Crystals that contain silicon, calculated product of resistivity and mean free path, elastic constant C13 and c-axis Drude plasma energy

Values of product of resistivity and mean free path, elastic constant C13 and c-axis Drude plasma energy for 7 crystals that contain silicon follow. They were calculated with PBE in VASP.

```
crystal    structure  resistivity × mean free path (×10⁻¹⁶ Ω m²)  C13 (GPa)  c-axis Drude plasma energy (eV)
MoSiGe          I4mm                                       56.12      85.82                              2.5
ZrVSi2          R-3m                                       11.77     123.34                              3.5
TaSiC2         P-4m2                                       10.80     137.47                              3.8
ZrTaSi2         R-3m                                       13.06     117.03                              4.3
TaMoSi2         R-3m                                        8.05     154.91                              5.1
ZrNiRuSi2      I-4m2                                       12.60     125.91                              5.5
ZrPtRuSi2      I-4m2                                       13.29     123.79                              5.8
```

The highest elastic constant C13 belongs to TaMoSi2, at 154.91 GPa. The lowest elastic constant C13 belongs to MoSiGe, at 85.82 GPa. As the elastic constant C13 rises, the product of resistivity and mean free path mostly falls. The trend does not hold for ZrNiRuSi2 and ZrVSi2. ZrNiRuSi2 has the higher elastic constant C13, 125.91 GPa against 123.34 GPa, but its product of resistivity and mean free path is larger, 12.60 ×10⁻¹⁶ Ω m² against 11.77 ×10⁻¹⁶ Ω m². Mean elastic constant C13: 136.47 GPa for the 3 crystals that contain tantalum, 114.72 GPa for the rest.